Below are 18 crystals that contain gallium. For each, the estimated Vickers hardness and elastic constant C11 are given. The values come from PET-OMat-S calculations in UPET.

| crystal | structure | estimated Vickers hardness (GPa) | C11 (GPa) |
|---|---|---|---|
| GaIn2Sb2As | I-4m2 | 3.33 | 76 |
| Al2Ga2InSb5 | R3m | 3.71 | 79 |
| Ga6InSb4As3 | R3m | 4.05 | 83 |
| GaIn2As3 | I-4m2 | 4.16 | 94 |
| Al3Ga2Sb3As2 | R3m | 4.71 | 97 |
| AlGaInAs3 | P6_3mc | 4.86 | 103 |
| Al2GaAs2N | P3m1 | 4.89 | 109 |
| Ga2InAs2P | I-4m2 | 5.09 | 110 |
| Ga3In4AsP6 | R3m | 5.24 | 111 |
| Al2Ga3SbAs4 | R3m | 5.50 | 113 |
| AlGa5As6 | R3 | 5.79 | 115 |
| AlGa5As6 | P3m1 | 5.88 | 119 |
| Ga2InP3 | P6_3mc | 5.97 | 120 |
| Ga4InP5 | R3m | 6.59 | 134 |
| AlGa2As2N | I-4m2 | 6.99 | 158 |
| GaP | wurtzite | 7.15 | 145 |
| GaP | zinc blende | 7.54 | 122 |
| AlGaInN3 | P6_3mc | 13.02 | 270 |

There is a positive tendency. Where the elastic constant C11 is higher, the estimated Vickers hardness is mostly higher too. Compare AlGa2As2N and GaP (zinc blende). The elastic constant C11 of AlGa2As2N is higher: 158 GPa against 122 GPa. But its estimated Vickers hardness is lower: 6.99 GPa against 7.54 GPa. Of all entries, AlGaInN3 has the highest estimated Vickers hardness: 13.02 GPa. At the other end is GaIn2Sb2As, with 3.33 GPa. Crystals that contain nitrogen: 3 entries, mean estimated Vickers hardness 8.30 GPa. All others: mean estimated Vickers hardness 5.30 GPa.

These calculations do not show whether all of these crystals can be made. Some exist only on paper.